Crystals of four elements: net spin moments per atom

Calculations with PBEsol+U in VASP supplied the net spin moments per atom for the 19 crystals of four elements listed here. The atomic positions and cell shapes come from a prior relaxation at the PBEsol level. The mean atomic mass is included for reference. It depends only on the formula and not on any calculation. These calculations do not reveal whether each crystal can be made in practice. Some of the structures considered here are purely hypothetical.

```
crystal     structure  net moment per atom (μB)  mean atomic mass (u)
FeH4Cl2O2        C2/m                      0.44                 18.09
VMn2PO7            Cm                      0.91                 27.62
Ca2TiMnO6       Fm-3m                      0.30                 27.90
V2AsPO8           I-4                      0.33                 27.98
Ti2CoNiO6          R3                      0.50                 30.94
Cr2FeCoO6          R3                      1.49                 31.48
TiMn2MoO7          Cm                      0.91                 33.24
Sr2TiVO6       P4/mmm                      0.10                 37.00
V2CdSnO6           R3                      0.20                 42.90
La2VCrO6          R-3                      0.50                 47.68
HfTi2WO8         Cmm2                      0.16                 48.84
Cu2Ag2TeO6       C2/m                      0.00                 51.49
Ba2NbFeO6      P4/mmm                      0.50                 51.94
Dy2TaNbO8          P2                      0.83                 60.57
Mg2CuHg3O6       C2/m                      0.08                 67.49
TaFePb2O6        Pmma                      0.50                 74.72
CoPdTeO           R3m                      0.67                 77.24
Ca2Eu2As2O       Cmm2                      2.00                 78.56
Ca2Eu2As2O     I4/mmm                      2.00                 78.56
```

A close match in mean atomic mass does not guarantee a close match in net spin moment per atom. CoPdTeO and Ca2Eu2As2O (I4/mmm) lie at 77.24 u and 78.56 u in the one, yet at 0.67 μB and 2.00 μB in the other. In this table, the mean atomic mass and the net spin moment per atom show no clear relation to each other. The 3 crystals that contain arsenic have a mean net spin moment per atom of 1.44 μB, the others one of 0.51 μB.